For 13 point defects in crystals that contain zirconium, the change in volume per atom and substitution energy were calculated with SevenNet-l3i5 using SevenNet 0.13.0, and the results are collected in the following table.

```
crystal     crystal structure                                                               defect  change in volume (%)  substitution energy (eV)
Zr2CN                    Pmmm     O-doped, +3% biaxial strain in the (100) plane, cell of 32 atoms                −0.199                     −1.65
ZrN                 rock salt                                            O-doped, cell of 54 atoms                −0.055                     −1.44
Zr3Hf2NbN6               P3m1                                           Ta-doped, cell of 48 atoms                −0.193                     −0.15
ZrHfN2                  P-6m2                                           Ti-doped, cell of 36 atoms                −0.777                      0.53
ZrRuP                   P-62m                                           Cu-doped, cell of 27 atoms                 0.022                      1.02
ZrSiC2                    R3m  B-doped, +3.6% biaxial strain in the (0001) plane, cell of 28 atoms                 0.767                      1.38
Zr2AlN               P6_3/mmc                                            C-doped, cell of 32 atoms                 0.594                      1.52
Zr3TiO8                 I-42m                                            Y-doped, cell of 24 atoms                 2.714                      1.72
Zr3HfC4                 Pm-3m                                            V-doped, cell of 32 atoms                −1.970                      1.83
ZrHfO4                  P-4m2                                           Sc-doped, cell of 24 atoms                −1.146                      2.09
Zr3N4                   Fd-3m                                           Si-doped, cell of 28 atoms                 2.010                      3.17
ZrTiN2                   R-3m                                            W-doped, cell of 28 atoms                −1.477                      3.55
ZrTiO4                   C2/m                                            N-doped, cell of 36 atoms                 0.396                      4.71
```

No clear relation between change in volume per atom and substitution energy appears in this table. With 2.714 %, Y-doped Zr3TiO8 shows the largest change in volume per atom of the set, whereas V-doped Zr3HfC4, at −1.970 %, shows the smallest change in volume per atom. Averaged over the 4 crystals that contain hafnium, the change in volume per atom is −1.022 %. For the remaining crystals the mean is 0.530 %. In what follows, defects are neutral, and each energy assumes that atoms are exchanged with the pure elements.